Mean nearest-neighbour distance, density and formation energy of crystals of four elements from calculation

We calculate the mean nearest-neighbour distance, density and formation energy of 9 crystals of four elements with PET-OMAD-S, using UPET, and collect the results in the table below.

```
crystal	mean nearest-neighbour distance (Å)	density (g/cm³)	formation energy (eV/atom)
CsRb3Pb4Br12 (Im-3m)	3.1741	4.48	-1.34
Zn2InCuS4 (I-42m)	2.3124	4.55	-0.67
Zr4AlCdC2 (P-6m2)	2.4801	6.31	-0.67
CdSnAsN (R3m)	2.3207	6.36	0.32
Ti3Al6CuPt2 (Imm2)	2.6709	7.09	-0.60
Zr2HfAlN (Cmcm)	2.3662	7.92	-1.07
WMo2Si5Ge (Cm)	2.5950	8.01	-0.48
Cu2AuPdSn2 (Cmmm)	2.6479	10.90	-0.20
MgHfOs2C4 (P4mm)	1.7724	11.10	0.39
```

MgHfOs2C4 has the highest density in the table, 11.10 g/cm³, and CsRb3Pb4Br12 has the lowest, 4.48 g/cm³. As the density rises, the formation energy tends to rise too. Compare Zr2HfAlN and CdSnAsN: the density is 7.92 g/cm³ for Zr2HfAlN and 6.36 g/cm³ for CdSnAsN, while the formation energy is −1.07 eV/atom and 0.32 eV/atom. So Zr2HfAlN has the higher density but a lower formation energy.